### Calculated maximum gap near the Fermi level and change in volume per atom of point defects in crystals that contain scandium

The table lists the maximum gap near the Fermi level and change in volume per atom of 13 point defects in crystals that contain scandium, as calculated with PBEsol in VASP.

| crystal | crystal structure | defect | max. gap near the Fermi level (eV) | change in volume (%) |
|---|---|---|---|---|
| Sc3In2N5 | C2/m | 20% C | 0.778 | 2.184 |
| Sc2TaNbO8 | P2 | Y-doped, cell of 24 atoms | 3.725 | 2.181 |
| ScZnAlO4 | R3m | Ag-doped, cell of 28 atoms | 2.110 | 1.971 |
| Y2Sc2InN5 | R3m | Hg-doped, cell of 40 atoms | 0.525 | 0.631 |
| ScTaO4 | Cmmm | N-doped, −3% biaxial strain in the (100) plane, cell of 24 atoms | 1.924 | 0.276 |
| Sc4AlN5 | I4/m | Sn-doped, cell of 30 atoms | 0.469 | 0.265 |
| ScZrAgS4 | Imma | Cl-doped, cell of 28 atoms | 0.522 | 0.254 |
| YScInN3 | Imm2 | O-doped, cell of 30 atoms | 1.231 | -0.080 |
| ScGaN2 | P3m1 | Si-doped, cell of 36 atoms | 2.017 | -0.334 |
| LuScTa2O8 | P2 | Mo-doped, cell of 24 atoms | 2.444 | -0.556 |
| Sc4InN5 | R-3m | 20% O | 0.699 | -0.627 |
| Y2ScInN4 | I-4m2 | Si-doped, cell of 32 atoms | 0.948 | -0.881 |
| ScGaInN3 | P3m1 | Si-doped, cell of 24 atoms | 1.104 | -1.143 |

- Between maximum gap near the Fermi level and change in volume per atom, no clear connection can be made out for these crystals.
- Averaged over the 3 crystals that contain tantalum, the maximum gap near the Fermi level is 2.698 eV. For the remaining crystals, the average is 1.040 eV.
- The largest maximum gap near the Fermi level in the table is found for Y-doped Sc2TaNbO8 (3.725 eV), the smallest for Sn-doped Sc4AlN5 (0.469 eV).